**Calculated formation energy and shear modulus for crystals of four elements**

For 8 crystals of four elements, the formation energy and shear modulus given here come from PET-OMat-S calculations run in UPET.

| crystal | formation energy (eV/atom) | shear modulus (GPa) |
|---|---|---|
| ScAlBr5Cl (P1) | −1.5171 | 20.37 |
| Sn3PbSe2S2 (P4/mmm) | −0.4420 | 23.38 |
| CoNi2Cu3P3 (Amm2) | −0.2695 | 35.45 |
| VAlCoCu (P4mm) | −0.2184 | 65.19 |
| NbCo2ReP2 (Pmn2_1) | −0.6230 | 110.82 |
| Zr6SiSnB (P-62m) | −0.5310 | 64.14 |
| TiMoCS (P-6m2) | −0.8049 | 103.14 |
| MgZnFeNi (Pmm2) | 0.0348 | 37.00 |

The table gives no sign of a systematic relation between formation energy and shear modulus. Among these crystals, the highest formation energy belongs to MgZnFeNi and the lowest formation energy to ScAlBr5Cl.